The values in this table are volume per atom, density and formation energy for 19 crystals of space group C2/m, calculated in the unnamed code at the PBEsol level.

| crystal | volume per atom (Å³) | density (g/cm³) | formation energy (eV/atom) |
|---|---|---|---|
| CoRhIr2 | 13.14 | 17.26 | 0.018 |
| VAu4 | 16.37 | 17.02 | −0.019 |
| ScZnAu6 | 16.96 | 15.82 | −0.326 |
| Co2Ni4Pt3 | 12.11 | 14.30 | −0.072 |
| Ta8Nb2Si5 | 17.17 | 11.43 | −0.032 |
| Hf4VCr2N7 | 10.43 | 11.00 | −1.349 |
| CrPtO2 | 10.73 | 10.80 | −1.367 |
| SnPb3Se4 | 27.84 | 7.88 | −0.515 |
| Ti3NbMn4 | 13.00 | 7.28 | −0.268 |
| V3WO8 | 10.12 | 6.35 | −2.344 |
| HfTiSi4 | 14.92 | 6.28 | −0.653 |
| Co3PtSi8 | 13.24 | 6.24 | −0.569 |
| Cs4ZrHfI8Br4 | 40.37 | 4.88 | −1.590 |
| Sr3Ru2S7 | 20.78 | 4.59 | −1.093 |
| SrZrC4 | 13.71 | 4.58 | 0.016 |
| TiCr2S4 | 15.97 | 4.16 | −0.974 |
| VMoSn2S8 | 21.44 | 4.14 | −0.543 |
| KNbO3 | 15.62 | 3.83 | −2.511 |
| AlBP2 | 15.51 | 2.67 | −0.203 |

Cs4ZrHfI8Br4 has the largest volume per atom, at 40.37 Å³, while V3WO8 has the smallest, at 10.12 Å³. Comparing the volume per atom with the density across the table, no obvious trend shows up. Density is the mean atomic mass divided by the volume per atom. With the mass in u and the volume in Å³, multiply by 1.6605 to get g/cm³. Compare CoRhIr2 with Ti3NbMn4: the volume per atom is 13.14 Å³ versus 13.00 Å³, nearly equal, but the density is 17.26 g/cm³ versus 7.28 g/cm³.